For 9 crystals that contain antimony, the density, band gap and volume per atom were calculated with r2SCAN, using VASP, and are collected in the table that follows. The mean atomic mass in the table is not a result of the calculations. It follows directly from the chemical formula.

```
crystal      structure  density (g/cm³)  mean atomic mass (u)  band gap (eV)  volume per atom (Å³)
CsSbI4            Cmmm            3.850                 127.0           1.70                  54.8
Sc2Hg3Sb4        P-43m            6.812                 131.0           0.54                  31.9
Al3Ga2Sb5         Imm2            4.702                  82.9           1.12                  29.3
Al3InSb2P2         R3m            3.984                  62.7           0.86                  26.1
Al3In3Sb4N2       P3m1            5.172                  78.4           0.00                  25.2
In2AuSb          F-43m            9.315                 137.1           0.00                  24.4
GaSb             I-4m2            6.792                  95.7           0.00                  23.4
AlBSb2              Cm            5.835                  70.3           0.00                  20.0
SiSbAsO7          P6_3            4.058                  33.7           2.99                  13.8
```

A general tendency may be observed here: the larger the band gap, the lower, as a rule, the density. One exception is Sc2Hg3Sb4. Its band gap of 0.54 eV exceeds the 0.00 eV of Al3In3Sb4N2, while its density, at 6.812 g/cm³, is higher than that of Al3In3Sb4N2, at 5.172 g/cm³.